For 7 crystals of space group I-4m2 that contain sulfur, we calculated the maximum atomic spin moment, formation energy and band gap with PBEsol, using VASP. The results are collected in the table below. The mean atomic mass is given for reference and follows from the formula, not from the calculations.

```
crystal,max. spin moment of an atom (μB),formation energy (eV/atom),band gap (eV),mean atomic mass (u)
LiMnAgS2,3.863,-0.35,0.00,46.77
MnZn2S3,3.952,-0.72,1.73,46.98
MnHg2S3,3.984,-0.29,0.00,92.05
Mg2MnS3,4.002,-1.11,1.86,33.29
MnCd2S3,4.015,-0.58,0.97,62.66
KMnAuS2,4.140,-0.53,0.15,71.03
KLiMnS2,4.165,-1.01,0.28,33.02
```

The highest formation energy in the table belongs to MnHg2S3 (−0.29 eV/atom), and the lowest to Mg2MnS3 (−1.11 eV/atom). A larger band gap is mostly accompanied by a lower formation energy in this set, though not in every case. An example that departs from the trend is MnZn2S3. Its band gap of 1.73 eV lies above the 0.28 eV of KLiMnS2, yet its formation energy is higher: −0.72 eV/atom against −1.01 eV/atom. In the series MnZn2S3 −0.72 eV/atom, MnCd2S3 −0.58 eV/atom, MnHg2S3 −0.29 eV/atom, only one element changes, moving down a group of the periodic table, and the formation energy rises at each step.

Measured band gaps are usually larger than those calculated with PBEsol.